A table of net spin moment per atom, degree of spin polarisation near the Fermi level and density of states near the Fermi level for crystals of two elements

The table lists the calculated net spin moment per atom, degree of spin polarisation near the Fermi level and density of states near the Fermi level of 10 crystals of two elements, obtained at the HSEsol level with the unnamed code. The mean atomic mass in the table was not a result of the calculations. It followed directly from the chemical formula.

| crystal | net moment per atom (μB) | degree of spin polarisation (%) | DOS within 0.2 eV of the Fermi level (states/eV per atom) | mean atomic mass (u) |
|---|---|---|---|---|
| VO2 (rutile) | 0.33 | 100 | 0.027 | 27.65 |
| CoSi (CsCl type) | 0.48 | 49 | 0.086 | 43.51 |
| VCo (CsCl type) | 1.00 | 58 | 0.247 | 54.94 |
| CrS (NiAs type) | 2.00 | 99 | 0.263 | 42.03 |
| Co3Pt (Cu3Au type) | 1.56 | 61 | 0.319 | 92.97 |
| ZrCo (CsCl type) | 0.51 | 45 | 0.366 | 75.08 |
| CoW (CsCl type) | 1.27 | 4 | 0.431 | 121.39 |
| CoW (R-3m) | 0.96 | 9 | 0.554 | 121.39 |
| Fe3Pt (Cu3Au type) | 2.45 | 78 | 0.677 | 90.65 |
| MnCo (CsCl type) | 2.67 | 77 | 0.859 | 56.94 |

The net spin moment per atom ranged from 0.33 μB for VO2 to 2.67 μB for MnCo. Where the net spin moment per atom was larger, the density of states near the Fermi level was usually higher too. The tendency did not hold for CrS and CoW (R-3m). Although CrS had the larger net spin moment per atom, 2.00 μB against 0.96 μB, its density of states near the Fermi level was lower (0.263 states/eV per atom against 0.554 states/eV per atom).